Reading a table of mean nearest-neighbour distance and Debye temperature for crystals that contain copper

We calculated the mean nearest-neighbour distance and Debye temperature of 12 crystals that contain copper with PET-OMat-S, running the calculations in UPET 0.3.1. The table gathers the results.

| crystal | structure | mean nearest-neighbour distance (Å) | elastic Debye temperature (K) |
|---|---|---|---|
| HfCoCu2Se4 | I-42m | 2.437 | 176 |
| CuAuPt4Sn2 | Amm2 | 2.780 | 184 |
| CuAg2HgAs2S6 | P1 | 2.348 | 198 |
| Cu2SnBi | P-6m2 | 2.643 | 212 |
| Ba2CuAuAs2 | P-6m2 | 2.886 | 223 |
| Ta2Cu3 | I4/mmm | 2.649 | 237 |
| CuAgPt | P3m1 | 2.667 | 270 |
| Ta2AlCu | Pmmm | 2.776 | 286 |
| Cu3Ir | Cu3Au type | 2.610 | 292 |
| Cu3Rh | Cmmm | 2.591 | 345 |
| NiCu2Ir2Ru3 | C222 | 2.632 | 382 |
| CoNiCu | C2/m | 2.436 | 435 |

The Debye temperature and the mean nearest-neighbour distance do not follow each other in any clear way across these crystals. Start by finding the ends of the range. Ba2CuAuAs2 has the largest mean nearest-neighbour distance in the table, 2.886 Å, and CuAg2HgAs2S6 has the smallest mean nearest-neighbour distance, 2.348 Å.